Volume per atom, formation energy and density of states near the Fermi level across crystals of space group P4/mmm that contain germanium

Here are volume per atom, formation energy and density of states near the Fermi level for 8 crystals of space group P4/mmm that contain germanium. None of these are measured. They were calculated with LDA in SIESTA 5.4.2.

```
crystal	volume per atom (Å³)	formation energy (eV/atom)	DOS within 0.2 eV of the Fermi level (states/eV per atom)
WGeO4	9.515	-1.9057	0.5
Ba2GeSnO6	12.921	-2.5508	0.1
TaNbGe2	17.351	-0.0369	0.7
HfTaGe2	17.980	-0.3095	0.5
Ru4SiGe	14.736	0.1724	1.3
Ba2GePbO6	13.880	-2.2511	0.3
Pt4SiGe	15.745	-0.4952	0.3
Pd4SiGe	15.337	-0.5053	0.3
```

Crystals with a higher formation energy mostly have a larger volume per atom as well. Compare Ru4SiGe with HfTaGe2. Ru4SiGe has the higher formation energy: 0.1724 eV/atom against -0.3095 eV/atom. Its volume per atom is smaller, though: 14.736 Å³ against 17.980 Å³. For the 3 crystals that contain oxygen, the mean volume per atom comes to 12.105 Å³. For all other crystals, it comes to 16.230 Å³.